Computed values for crystals that contain magnesium: shear modulus and volume per atom

This table covers 12 crystals that contain magnesium. For each, the shear modulus and volume per atom were computed with PET-OMat-S+D3(BJ). UPET was used.

| crystal | shear modulus (GPa) | volume per atom (Å³) |
|---|---|---|
| MgMnTe2 (P3m1) | 10 | 31.8 |
| MgZnCd3Te5 (R3m) | 12 | 33.0 |
| Mg3TeSe2 (I-4m2) | 13 | 28.1 |
| MgZnCl4 (C2/m) | 14 | 21.6 |
| MgZn2Cd3Hg2Te8 (C2) | 14 | 32.8 |
| MgS (wurtzite) | 16 | 22.2 |
| Mg2In2Te2Se3 (P-3m1) | 18 | 27.7 |
| Mg4Zn4TeSe7 (Pm) | 18 | 25.0 |
| MgZnO2 (P3m1) | 44 | 12.0 |
| MgSiN2 (P3m1) | 88 | 10.8 |
| MgO (rock salt) | 128 | 9.3 |
| MgZrN2 (R-3m) | 131 | 11.3 |

At the top of the range in shear modulus stands MgZrN2, with 131 GPa. At the bottom stands MgMnTe2, with 10 GPa. The volume per atom and the shear modulus tend to move in opposite directions. A larger volume per atom is mostly found with a lower shear modulus. One exception is Mg2In2Te2Se3 compared with MgZnCl4: Mg2In2Te2Se3 has the larger volume per atom of the two (27.7 Å³ against 21.6 Å³), yet its shear modulus is higher (18 GPa against 14 GPa). The crystals that contain tellurium number 6. A mean shear modulus of 14 GPa is found for them, against 70 GPa for the rest.